**A table of minimum direct gaps for crystals that contain tin**

Take 11 crystals that contain tin. Their minimum direct gaps were worked out with PBE+rVV10L in VASP 6.6.1, and that is what the table shows. The geometries used here come from an earlier relaxation with PBE+D3(BJ). Keep in mind that the mean atomic mass is fixed by the formula and isn't calculated.

```
crystal   structure  minimum direct gap (eV)  mean atomic mass (u)
SnSe2     CdI2 type                    0.792                 92.22
Sn3Se4S2       P3m1                    0.872                 81.79
SnSeS          P3m1                    1.209                 76.58
CdSnO2       P2_1/m                    0.985                 65.78
CdSnO2           Pm                    0.938                 65.78
ZrSnS4        P-3m1                    1.507                 56.36
ZnSnO2           Pm                    1.156                 54.02
SnO2      CdI2 type                    1.755                 50.24
MgSnO2       P2_1/m                    2.296                 43.75
MgSnO2           Pm                    1.874                 43.75
ZnSnF6           Pm                    1.788                 37.26
```

Looking across the table, a higher mean atomic mass tends to come with a smaller minimum direct gap. Compare SnSeS with CdSnO2 (P2_1/m). The mean atomic mass is higher for SnSeS (76.58 u against 65.78 u), but the minimum direct gap of SnSeS is larger (1.209 eV against 0.985 eV). Of all the crystals here, the minimum direct gap is largest for MgSnO2 (P2_1/m) (2.296 eV) and smallest for SnSe2 (0.792 eV).